Calculated density of states near the Fermi level, mean nearest-neighbour distance, surface energy and work function for films with (100) faces

I calculated the density of states near the Fermi level, mean nearest-neighbour distance, surface energy and work function for 7 films with (100) faces with vdW-DF-cx, using SIESTA 5.4.2, and put the results in the table below.

```
crystal         crystal structure    film  DOS within 0.2 eV of the Fermi level (states/eV per atom)  mean nearest-neighbour distance (Å)  surface energy (J/m²)  work function (eV)
CrO2(100)                P4_2/mnm   6.6 Å                                                        0.4                                1.828                    1.5                6.02
TiNbO4(100)                  Cmmm  13.2 Å                                                        0.4                                1.918                    1.0                4.92
TiIrO4(100)                  Cmmm   9.6 Å                                                        0.6                                1.928                    1.8                5.94
NbCrN(100)                 P4/nmm   6.0 Å                                                        0.8                                2.005                    3.6                3.60
HfCoNiSi2(100)              I-4m2   7.5 Å                                                        0.8                                2.322                    2.8                4.32
ReMo2(100)                   Fmmm   6.2 Å                                                        0.6                                2.542                    3.6                3.66
Li2Sn5(100)                P4/mbm  10.2 Å                                                        0.4                                3.011                    0.7                3.71
```

Li2Sn5(100) has the largest mean nearest-neighbour distance in the table (3.011 Å), and CrO2(100) has the smallest mean nearest-neighbour distance (1.828 Å). Broadly, the crystals with a larger mean nearest-neighbour distance are the ones with a smaller work function, though there are exceptions. One exception is Li2Sn5(100) compared with NbCrN(100): the mean nearest-neighbour distance of Li2Sn5(100) is larger (3.011 Å against 2.005 Å), but its work function is larger, at 3.71 eV against 3.60 eV. TiNbO4(100) and TiIrO4(100) have nearly the same mean nearest-neighbour distance (1.918 Å and 1.928 Å), but clearly different values of work function: 4.92 eV and 5.94 eV.